# Table of mean nearest-neighbour distances for crystals that contain sulfur

For 17 crystals that contain sulfur, we calculated the mean nearest-neighbour distances with PBE, running Quantum ESPRESSO. Here is what came out. We did not calculate the mean atomic mass. It is simply worked out from the formula.

```json
[
  {"crystal": "La2PS (P4/mmm)", "mean atomic mass (u)": 85.21, "mean nearest-neighbour distance (Å)": 2.9792},
  {"crystal": "Hf2S (P6_3/mmc)", "mean atomic mass (u)": 129.68, "mean nearest-neighbour distance (Å)": 2.6326},
  {"crystal": "La2SeS (P4/mmm)", "mean atomic mass (u)": 97.21, "mean nearest-neighbour distance (Å)": 2.9993},
  {"crystal": "WS3 (P6/mmm)", "mean atomic mass (u)": 70.00, "mean nearest-neighbour distance (Å)": 2.3459},
  {"crystal": "Cu2SnS3 (Cc)", "mean atomic mass (u)": 57.00, "mean nearest-neighbour distance (Å)": 2.3363},
  {"crystal": "MgCd3S4 (P-4m2)", "mean atomic mass (u)": 61.22, "mean nearest-neighbour distance (Å)": 2.5324},
  {"crystal": "CdSn3S4 (R-3m)", "mean atomic mass (u)": 74.60, "mean nearest-neighbour distance (Å)": 2.8656},
  {"crystal": "CdHgSeS (P3m1)", "mean atomic mass (u)": 106.01, "mean nearest-neighbour distance (Å)": 2.6201},
  {"crystal": "TiSnSO2 (P4/mmm)", "mean atomic mass (u)": 46.13, "mean nearest-neighbour distance (Å)": 2.2306},
  {"crystal": "NaBiS2 (Fdd2)", "mean atomic mass (u)": 74.02, "mean nearest-neighbour distance (Å)": 2.7321},
  {"crystal": "Ge2TeS (Cm)", "mean atomic mass (u)": 76.23, "mean nearest-neighbour distance (Å)": 2.5977},
  {"crystal": "Zn6Te2Se3S (P3m1)", "mean atomic mass (u)": 76.37, "mean nearest-neighbour distance (Å)": 2.4808},
  {"crystal": "Pb4SeS3 (Pm-3m)", "mean atomic mass (u)": 125.49, "mean nearest-neighbour distance (Å)": 3.0323},
  {"crystal": "ScMn2CuS4 (P4/mmm)", "mean atomic mass (u)": 43.33, "mean nearest-neighbour distance (Å)": 2.3433},
  {"crystal": "Sc2CS (P3m1)", "mean atomic mass (u)": 33.50, "mean nearest-neighbour distance (Å)": 2.2104},
  {"crystal": "Mg3Cd2TeS4 (R3m)", "mean atomic mass (u)": 55.36, "mean nearest-neighbour distance (Å)": 2.5311},
  {"crystal": "Bi2SO2 (I4/mmm)", "mean atomic mass (u)": 96.40, "mean nearest-neighbour distance (Å)": 2.5150}
]
```

On the whole, the mean nearest-neighbour distance follows the mean atomic mass upward, although some crystals may not fit the trend. The trend does not hold for Bi2SO2 compared with NaBiS2. With 96.40 u against 74.02 u, Bi2SO2 has the higher mean atomic mass, but its mean nearest-neighbour distance of 2.5150 Å is smaller than that of NaBiS2, which is 2.7321 Å. Pb4SeS3 comes out on top for mean nearest-neighbour distance with 3.0323 Å, while Sc2CS sits at the bottom with 2.2104 Å.